Results for crystals that contain bismuth: band gaps

This page gives calculated band gaps for 10 crystals that contain bismuth. The calculations were done in CP2K at the LDA level. The structures used here come from an earlier relaxation with r2SCAN. The mean atomic mass is not a calculated result. It follows directly from the formula.

| crystal | structure | band gap (eV) | mean atomic mass (u) |
|---|---|---|---|
| In3BiS6 | P2_1/m | 1.41 | 75 |
| AlGa2Cd3Bi3Te3 | Cm | 0.00 | 126 |
| LaAl2BiO6 | I-42m | 2.27 | 50 |
| Mg3Cu3Bi4 | P-43m | 0.00 | 110 |
| NaTi2BiO6 | C2/m | 2.76 | 42 |
| GeBi2Te4 | I-4m2 | 0.00 | 143 |
| CdBiS2Br | C2/m | 1.52 | 93 |
| Zr6GeBi2 | P-62m | 0.00 | 115 |
| LaAl2BiO6 | P4/mmm | 2.78 | 50 |
| VFeBi | half-Heusler | 0.29 | 105 |

The 3 crystals that contain oxygen have a mean band gap of 2.60 eV, the others one of 0.46 eV. On the whole, the band gap and the mean atomic mass move in opposite directions: a larger band gap tends to come with a lower mean atomic mass. CdBiS2Br and In3BiS6 do not follow this. The band gap of CdBiS2Br is larger (1.52 eV versus 1.41 eV), but its mean atomic mass of 93 u is higher than the 75 u of In3BiS6.